# Results for crystals that contain scandium: maximum zone-centre phonon frequency without LO shift, density and mean nearest-neighbour distance

Listed in the table are the maximum zone-centre phonon frequency without LO shift, density and mean nearest-neighbour distance of 13 crystals that contain scandium, computed with PET-MAD-S 1.6 using the UPET 0.3.1 code.

| crystal | max. phonon at Γ, no LO shift (cm⁻¹) | density (g/cm³) | mean nearest-neighbour distance (Å) |
|---|---|---|---|
| ScGaSb2 (R-3m) | 205.2 | 5.97 | 2.90 |
| KSc2AgTe4 (P2/m) | 263.6 | 5.21 | 2.99 |
| Na2ScAgF6 (Fm-3m) | 570.2 | 3.22 | 2.24 |
| ScTiN2 (Pmmn) | 592.3 | 4.84 | 2.14 |
| Y2ScInN4 (R3m) | 613.5 | 6.14 | 2.35 |
| Sc2TiAgN4 (P-6m2) | 629.3 | 4.83 | 2.06 |
| Sc4AlN5 (R-3m) | 720.4 | 4.32 | 2.19 |
| ScAl4InN6 (Cm) | 732.6 | 4.15 | 1.93 |
| Sc2AgSiN4 (P-6m2) | 754.0 | 4.70 | 1.97 |
| Sc2BN3 (I4/mmm) | 1083.4 | 3.67 | 1.65 |
| ScBN2 (P3m1) | 1119.2 | 3.37 | 1.69 |
| Sc5BN6 (P3m1) | 1204.9 | 3.37 | 1.97 |
| ScGaTe2H2 (Pmm2) | 1514.5 | 5.54 | 2.23 |

ScGaTe2H2 stands out with the highest maximum zone-centre phonon frequency without LO shift in the table (1514.5 cm⁻¹), while the lowest maximum zone-centre phonon frequency without LO shift belongs to ScGaSb2 (205.2 cm⁻¹). The maximum zone-centre phonon frequency without LO shift runs against the mean nearest-neighbour distance here. In most pairs of crystals, the one with the larger mean nearest-neighbour distance has the lower maximum zone-centre phonon frequency without LO shift. Look at ScGaTe2H2 and ScAl4InN6 to see that the rule is not strict: ScGaTe2H2 has a larger mean nearest-neighbour distance (2.23 Å against 1.93 Å), but a higher maximum zone-centre phonon frequency without LO shift (1514.5 cm⁻¹ against 732.6 cm⁻¹). The mean nearest-neighbour distance of Sc4AlN5, 2.19 Å, is close to the 2.23 Å of ScGaTe2H2, but the two crystals are clearly apart in maximum zone-centre phonon frequency without LO shift, with 720.4 cm⁻¹ and 1514.5 cm⁻¹.